### Calculated formation energy, mean nearest-neighbour distance and density of crystals that contain arsenic

In this round I calculated formation energy, mean nearest-neighbour distance and density for 14 crystals that contain arsenic using GPAW with PBE, and I list the values here. The mean atomic mass column is taken from the formulas and not from any of the runs. The densities here are likely slightly too low, since PBE usually gives volumes slightly larger than measured.

```
crystal,structure,formation energy (eV/atom),mean nearest-neighbour distance (Å),density (g/cm³),mean atomic mass (u)
Mn4Bi3As,P-6m2,0.1615,2.75,8.910,115.20
TaNbMo2As8,P1,-0.3604,2.60,8.285,88.76
TlAs,zinc blende,0.0959,2.75,7.276,139.65
BaCoCuAs2,I-4m2,-0.4979,2.61,6.548,81.93
Y2GaSn2As,Amm2,-0.6191,2.98,6.425,93.31
AlTlAsP,R3m,-0.1438,2.52,5.439,84.31
BAs,wurtzite,-0.0101,2.08,5.114,42.87
AlGa2InSb3As,Cm,-0.1686,2.63,5.005,90.18
Ag2As2Te3S3,Cm,0.0236,2.48,4.556,84.46
AlBAs2,P3m1,0.0022,2.20,4.176,46.91
La2Be3AsP3,P-6m2,-0.6637,2.34,3.823,52.52
Al2InAsP2,I-4m2,-0.4487,2.44,3.605,50.94
Al5Sb2AsP2,P1,-0.3904,2.46,3.460,51.53
K2SnAs2S6,P-3,-0.6182,2.49,3.044,49.01
```

On the whole, a higher mean atomic mass is mostly found in the crystals whose mean nearest-neighbour distance is larger. I note an exception in K2SnAs2S6 compared with La2Be3AsP3: its mean nearest-neighbour distance is larger (2.49 Å versus 2.34 Å), while its mean atomic mass is lower (49.01 u versus 52.52 u). Among these results, BAs has the smallest mean nearest-neighbour distance (2.08 Å) and Y2GaSn2As the largest mean nearest-neighbour distance (2.98 Å).